A table of Fermi velocity and mean nearest-neighbour distance for crystals that contain tellurium

We calculated the Fermi velocity and mean nearest-neighbour distance of 9 crystals that contain tellurium with optB88-vdW, using VASP 6.6.1, and list them in the table.

| crystal | mean Fermi velocity (×10⁵ m/s) | mean nearest-neighbour distance (Å) |
|---|---|---|
| CdTe (rock salt) | 5.40 | 3.06 |
| LuTe (WC type) | 3.59 | 3.06 |
| ZrTe (WC type) | 2.65 | 2.94 |
| MgZnTe2 (P4/mmm) | 3.85 | 2.93 |
| Ga2TeS (P4/mmm) | 8.64 | 2.82 |
| TiTe (WC type) | 1.88 | 2.80 |
| Al2TeS (P4/mmm) | 8.47 | 2.80 |
| NiTe (NiAs type) | 4.73 | 2.67 |
| InCuTe2 (R3m) | 3.78 | 2.67 |

Sorting the crystals by mean nearest-neighbour distance leaves their Fermi velocity without any recognisable pattern. The Fermi velocity ranges from 1.88 ×10⁵ m/s for TiTe up to 8.64 ×10⁵ m/s for Ga2TeS.